### Calculated Fermi velocity and volume per atom of crystals that contain tellurium

Below are 6 crystals that contain tellurium with their Fermi velocity and volume per atom, all calculated with PBE using VASP.

```json
[
  {"crystal": "NiPtTe2", "structure": "P-3m1", "mean Fermi velocity (×10⁵ m/s)": 5.1, "volume per atom (Å³)": 20.4},
  {"crystal": "VTe2", "structure": "CdI2 type", "mean Fermi velocity (×10⁵ m/s)": 2.7, "volume per atom (Å³)": 27.6},
  {"crystal": "TbTe", "structure": "WC type", "mean Fermi velocity (×10⁵ m/s)": 0.7, "volume per atom (Å³)": 31.3},
  {"crystal": "GaAuTe2", "structure": "C2/m", "mean Fermi velocity (×10⁵ m/s)": 8.1, "volume per atom (Å³)": 25.0},
  {"crystal": "CrGeTe2", "structure": "P-3m1", "mean Fermi velocity (×10⁵ m/s)": 4.9, "volume per atom (Å³)": 25.5},
  {"crystal": "TbTe", "structure": "rock salt", "mean Fermi velocity (×10⁵ m/s)": 1.0, "volume per atom (Å³)": 30.9}
]
```

The largest volume per atom belongs to TbTe (WC type), at 31.3 Å³, and the smallest volume per atom to NiPtTe2, at 20.4 Å³. Where the Fermi velocity is higher, the volume per atom tends to be smaller. Compare GaAuTe2 and NiPtTe2: GaAuTe2 has the higher Fermi velocity (8.1 ×10⁵ m/s, 5.1 ×10⁵ m/s), but the larger volume per atom (25.0 Å³, 20.4 Å³).